### Calculated formation energy and minimum direct gap for crystals of four elements

This entry collects formation energy and minimum direct gap of 10 crystals of four elements, each obtained with r2SCAN in the unnamed code.

| crystal | structure | formation energy (eV/atom) | minimum direct gap (eV) |
|---|---|---|---|
| SrHf2PbO6 | Imm2 | -3.20 | 4.170 |
| Ba3TiSn2O9 | P-3m1 | -2.78 | 3.546 |
| BaTi2PbO6 | R3m | -2.97 | 2.974 |
| ScZnGaO4 | R3m | -2.59 | 2.939 |
| MgZnH3F | Amm2 | -0.83 | 2.662 |
| KSc2TaO6 | P4mm | -3.13 | 2.555 |
| BaCaSn2O6 | I-42m | -2.43 | 2.385 |
| TaNb2VO10 | Amm2 | -2.73 | 2.364 |
| AlGa2In2P5 | I-4m2 | -0.49 | 1.797 |
| Zn5TeSe2S2 | Imm2 | -0.82 | 1.646 |

The minimum direct gap of SrHf2PbO6, 4.170 eV, is the largest minimum direct gap listed, while that of Zn5TeSe2S2, 1.646 eV, is the smallest minimum direct gap. In general, the formation energy is lower where the minimum direct gap is larger.

MgZnH3F and TaNb2VO10 go against this tendency: MgZnH3F has the larger minimum direct gap (2.662 eV against 2.364 eV), yet its formation energy is higher (-0.83 eV/atom against -2.73 eV/atom). Another counterexample comes from Ba3TiSn2O9, whose minimum direct gap (3.546 eV) is larger than that of KSc2TaO6 (2.555 eV). Its formation energy, however, is higher, at -2.78 eV/atom versus -3.13 eV/atom for KSc2TaO6. For the 7 crystals that contain oxygen, the mean minimum direct gap comes to 2.990 eV, while the other crystals give 2.035 eV.